In CP2K 2026.2, with PBEsol, the minimum direct gaps were calculated for 16 crystals of four elements, and the table reports the results. Relaxation of the crystal structures had been done beforehand with PBE. The mean atomic mass is not a calculated result but follows from the formula.

| crystal | structure | minimum direct gap (eV) | mean atomic mass (u) |
|---|---|---|---|
| Ba2TaBiO6 | Fm-3m | 2.61 | 76.1 |
| Zn2CdHgS4 | P-42m | 0.72 | 71.5 |
| BaSn3Pb2O9 | P4/mmm | 0.91 | 70.1 |
| Ba2YTaO6 | Fm-3m | 3.37 | 64.1 |
| TaInSn2O6 | P4/mmm | 1.70 | 62.9 |
| LuScTa2O8 | P2 | 3.99 | 59.2 |
| SrZr2PbO6 | Cm | 3.69 | 57.3 |
| KScHf2O6 | P4/mmm | 2.12 | 53.7 |
| Ba2ZnMoO6 | Fm-3m | 2.32 | 53.2 |
| Sr2ZrSnO6 | P4/mmm | 3.36 | 48.1 |
| MgCdCo4O8 | F-43m | 0.46 | 35.7 |
| SrAl2SnO6 | R32 | 0.70 | 35.6 |
| KAlMo2O8 | P-3m1 | 3.84 | 32.2 |
| ZrSi2GeO8 | Pm | 1.48 | 29.0 |
| Li2VSbO6 | P4/m | 1.09 | 28.3 |
| YScSi2O7 | C2 | 4.74 | 27.5 |

Of all entries, YScSi2O7 shows the largest minimum direct gap and MgCdCo4O8 the smallest, with 4.74 eV and 0.46 eV respectively. The mean atomic mass gives no clear indication of the minimum direct gap here. Of the entries, 3 contain scandium, and their mean minimum direct gap is 3.62 eV, compared with 2.02 eV for the remaining crystals.